Crystals that contain lead: formation energy and volume per atom

The following table collects formation energy and volume per atom for 14 crystals that contain lead. These are calculated values, obtained with revPBE using SIESTA 5.4.2. Unlike the other columns, the mean atomic mass does not come from the calculations but from the formula of each crystal.

| crystal | structure | formation energy (eV/atom) | volume per atom (Å³) | mean atomic mass (u) |
|---|---|---|---|---|
| BaTi2PbO6 | Imm2 | −2.68 | 13.7 | 53.63 |
| BaTi3Pb2O9 | Cmmm | −2.52 | 12.9 | 55.95 |
| ZrHfPb2O6 | P4/mmm | −2.42 | 14.8 | 78.01 |
| ZrTiPb2O6 | P4/mmm | −2.36 | 13.8 | 64.95 |
| HfTi2Pb3O9 | Cmmm | −2.30 | 13.4 | 69.32 |
| ZrSnPb2O6 | P4/mmm | −1.75 | 14.8 | 72.03 |
| SrRu2PbO6 | Imm2 | −1.32 | 12.9 | 59.30 |
| CuPbOF | P4/nmm | −1.07 | 14.8 | 76.44 |
| CdPbSe2 | R-3m | −0.56 | 27.7 | 119.39 |
| La5Pb3 | P6_3/mcm | −0.55 | 36.7 | 164.52 |
| PbS | P6_3mc | −0.54 | 29.3 | 119.63 |
| CdPbTe2 | R-3m | −0.36 | 33.1 | 143.70 |
| Zn5Pb | R32 | 0.21 | 19.6 | 89.02 |
| Ge3Pb3C2 | R3m | 0.62 | 23.2 | 107.94 |

There is a tendency in the table for the volume per atom to be larger where the mean atomic mass is higher. We should not read too much into this tendency. For SrRu2PbO6 the mean atomic mass is 59.30 u and for BaTi2PbO6 it is 53.63 u, so SrRu2PbO6 has the higher mean atomic mass. Its volume per atom, however, is smaller, at 12.9 Å³ against 13.7 Å³. The 8 crystals that contain oxygen have a mean volume per atom of 13.9 Å³, while the others average 28.3 Å³.